The table holds calculated distance to the site's neighbours and substitution energy for 8 point defects in crystals that contain hafnium. All runs used PBE in the unnamed code.

```
crystal     crystal structure                      defect  mean distance to neighbours (Å)  substitution energy (eV)
HfWN2                   P-6m2  Cl-doped, cell of 36 atoms                             2.38                      5.28
ZrHfN2                    P-1   W-doped, cell of 32 atoms                             2.28                      3.73
Hf2TiNb3N6               P3m1   S-doped, cell of 48 atoms                             2.38                      3.01
HfPtSe2S2                Imm2  Ta-doped, cell of 24 atoms                             2.56                      1.53
HfPtSi                   Pnma  Ta-doped, cell of 24 atoms                             3.03                      1.17
HfTi7Si8                   Pm  Nb-doped, cell of 32 atoms                             2.66                      0.25
HfOs2                P6_3/mmc  Zr-doped, cell of 36 atoms                             3.10                     −0.02
HfV2              cubic Laves   W-doped, cell of 24 atoms                             2.62                     −0.52
```

Zr-doped HfOs2 has the largest distance to the site's neighbours here (3.10 Å), while W-doped ZrHfN2 has the smallest (2.28 Å). The distance to the site's neighbours and the substitution energy tend to move in opposite directions in this table. Compare Ta-doped HfPtSi with W-doped HfV2: Ta-doped HfPtSi has the larger distance to the site's neighbours (3.03 Å versus 2.62 Å), but a substitution energy (1.17 eV) that is higher than that of W-doped HfV2 (−0.52 eV).